Crystals that contain silicon: elastic constant C44 and bulk modulus

For 10 crystals that contain silicon, the elastic constant C44 and bulk modulus were calculated with PBE. The calculations were run in the unnamed code, and the results are collected in the table.

| crystal | structure | C44 (GPa) | bulk modulus (GPa) |
|---|---|---|---|
| SiGeO4 | P-42_1m | 169 | 234.04 |
| Cr3Si | Pm-3n | 144 | 246.50 |
| NbSi2 | P6_422 | 133 | 175.23 |
| Mo3Si | Pm-3n | 112 | 249.07 |
| ZrHfSi2O8 | I-4m2 | 102 | 208.58 |
| Mg4Ti2SiGeO12 | R3 | 75 | 168.08 |
| Si7Sn | P-43m | 64 | 78.49 |
| Si3As4 | P-43m | 46 | 57.76 |
| SiGe | P-6m2 | 43 | 74.10 |
| BaSi2 | P4_332 | 42 | 52.61 |

The elastic constant C44 of SiGeO4, 169 GPa, is the highest value in the table. At the other end, 42 GPa is obtained for BaSi2. In general, the bulk modulus is higher where the elastic constant C44 is higher. This does not hold for every pair. SiGeO4 has a higher elastic constant C44 than Mo3Si (169 GPa against 112 GPa), but a lower bulk modulus (234.04 GPa against 249.07 GPa).